I calculated effective hole mass and Young's modulus for 11 crystals of four elements with PBEsol, using VASP. The results are collected in the table below. Whether every crystal listed here can actually be made is not settled by calculations of this kind. Some are known only on paper.

| crystal | structure | hole mass (mₑ) | Young's modulus (GPa) |
|---|---|---|---|
| MgZnCd2Se4 | R3m | 0.230 | 46.48 |
| Ag2PbAsI | P3m1 | 0.244 | 36.63 |
| Zn4TeSeS2 | Amm2 | 0.263 | 77.07 |
| LiIn2AgSe4 | I-4 | 0.274 | 36.65 |
| K2Be2AsP | P-6m2 | 0.355 | 81.94 |
| Ca2TaBiO6 | C2/m | 0.567 | 149.76 |
| Ti2Pt2SiGe | P-4m2 | 0.698 | 183.29 |
| ScAl2GaO6 | P-3m1 | 0.864 | 265.98 |
| Si3GeSn2N8 | R3m | 1.116 | 373.13 |
| Li2CdSiO4 | C2/m | 1.259 | 102.43 |
| CaBiAsO6 | P312 | 3.706 | 127.72 |

The Young's modulus and the effective hole mass tend to rise together: a higher Young's modulus usually comes with a larger effective hole mass. Ti2Pt2SiGe and Li2CdSiO4 are an exception. Ti2Pt2SiGe has the higher Young's modulus (183.29 GPa against 102.43 GPa). Yet its effective hole mass is smaller, at 0.698 mₑ against 1.259 mₑ. The highest Young's modulus in the table belongs to Si3GeSn2N8 (373.13 GPa), the lowest to Ag2PbAsI (36.63 GPa).